Below are 15 crystals of space group I-42d. For each one the lattice parameter a, minimum optical phonon frequency and basal-plane lattice thermal conductivity at 300 K were calculated with PET-OMat-S, using UPET 0.3.1.

```
crystal  a (Å)  min. optical phonon at Γ (cm⁻¹)  basal-plane lattice thermal conductivity at 300 K (W/(m K))
MgHgTe2   6.56                             26.8                                                         1.14
MgHgS2    5.82                             36.8                                                         1.21
AlCuSe2   5.65                             56.8                                                         3.70
CuBSe2    5.33                             70.4                                                         4.78
InCuSe2   5.86                             53.9                                                         5.56
GaCuSe2   5.68                             59.5                                                         5.92
InCuTe2   6.29                             46.5                                                         6.11
CdGeP2    5.81                             62.1                                                        12.42
CdPbP2    6.07                             44.3                                                        12.59
AlGaBi2   6.46                             33.1                                                        13.06
InBN2     4.54                            157.2                                                        20.31
Al2CO     4.45                            260.7                                                        28.91
ScInN2    4.97                            131.5                                                        32.71
ZnGeN2    4.60                            162.1                                                        44.95
MgGeN2    4.72                            245.2                                                        52.23
```

The minimum optical phonon frequency and the basal-plane lattice thermal conductivity at 300 K mostly rise together. A crystal with a higher minimum optical phonon frequency usually has a higher basal-plane lattice thermal conductivity at 300 K. Not every pair follows the trend. Take CuBSe2 and AlGaBi2, with a minimum optical phonon frequency of 70.4 cm⁻¹ and 33.1 cm⁻¹. The basal-plane lattice thermal conductivity at 300 K values are 4.78 W/(m K) and 13.06 W/(m K). So the basal-plane lattice thermal conductivity at 300 K of CuBSe2 is lower, against the trend. MgGeN2 has the highest basal-plane lattice thermal conductivity at 300 K in the table, 52.23 W/(m K). The lowest basal-plane lattice thermal conductivity at 300 K belongs to MgHgTe2, with 1.14 W/(m K).